**Survey of point defects in crystals that contain barium: maximum atomic spin moment, distance to the site's neighbours, density of states near the Fermi level and change in volume per atom**

Calculations with PBEsol in VASP give the maximum atomic spin moment, distance to the site's neighbours, density of states near the Fermi level and change in volume per atom of the 6 point defects in crystals that contain barium listed below.

```
crystal    crystal structure                      defect  max. spin moment of an atom (μB)  mean distance to neighbours (Å)  DOS within 0.4 eV of the Fermi level (states/eV per atom)  change in volume (%)
BaCoO3              P6_3/mmc                      25% Sr                             0.778                             2.84                                                       0.45                -2.077
BaTi2As2O             P4/mmm  Mn-doped, cell of 24 atoms                             2.751                             1.97                                                       0.59                -0.967
BaAl9Fe2              P6/mmm  Mn-doped, cell of 24 atoms                             1.080                             2.47                                                       0.59                 0.680
BaMn2Sb2              I4/mmm                      25% Mo                             3.465                             2.65                                                       0.71                 1.271
BaFe2PbO6             P4/mmm                     16.7% F                             2.811                             2.19                                                       0.31                 3.238
Ba2NbFeO6             P4/mmm                    8.33% Cl                             3.426                             2.61                                                       0.24                10.964
```

The largest change in volume per atom belongs to Ba2NbFeO6 with 8.33% Cl (10.964 %), the smallest change in volume per atom to BaCoO3 with 25% Sr (-2.077 %). As a rule, though not without exceptions, a larger maximum atomic spin moment goes with a larger change in volume per atom in this table. The tendency does not hold for Mn-doped BaTi2As2O and Mn-doped BaAl9Fe2. The maximum atomic spin moment of Mn-doped BaTi2As2O is larger (2.751 μB against 1.080 μB), but its change in volume per atom is smaller (-0.967 % against 0.680 %).